For 13 point defects in crystals that contain silicon, the change in volume per atom and distance to the site's neighbours given here were computed at the SevenNet-l3i5 level using SevenNet 0.13.0.

| crystal | crystal structure | defect | change in volume (%) | mean distance to neighbours (Å) |
|---|---|---|---|---|
| Si3Ge7 | R3m | Sb-doped, cell of 30 atoms | 1.581 | 2.66 |
| Si9Ge | R3m | Bi-doped, cell of 40 atoms | 1.762 | 2.65 |
| Co3IrSi3Ge | R3 | Cu-doped, cell of 32 atoms | -0.517 | 2.60 |
| SiGeSe2S2 | C2 | Te-doped, cell of 36 atoms | 1.254 | 2.54 |
| Ni3PtSi4 | Pm | Co-doped, cell of 32 atoms | -0.203 | 2.49 |
| SiGe | Amm2 | 12.5% Al, −1.2% biaxial strain in the (100) plane | 1.232 | 2.48 |
| Co2Ni3Si10 | Immm | Pt-doped, cell of 30 atoms | 2.067 | 2.48 |
| CoNiSi4 | R-3m | Pt-doped, cell of 24 atoms | 2.498 | 2.47 |
| Co3Si | P6_3/mmc | Mn-doped, cell of 24 atoms | 0.461 | 2.47 |
| LaRhSi3 | I4mm | 11.1% Pd | 0.198 | 2.44 |
| Si5Ge3 | P3m1 | P-doped, −3% biaxial strain in the (0001) plane, cell of 32 atoms | 0.113 | 2.40 |
| Si3Ge2C | I-4m2 | B-doped, cell of 30 atoms | 0.500 | 2.09 |
| Si3Ge3N8 | R3 | C-doped, cell of 28 atoms | 0.853 | 1.83 |

The distances to the site's neighbours and changes in volume per atom listed here do not follow each other in any evident way. The largest change in volume per atom in the table belongs to Pt-doped CoNiSi4 (2.498 %), and the smallest to Cu-doped Co3IrSi3Ge (-0.517 %).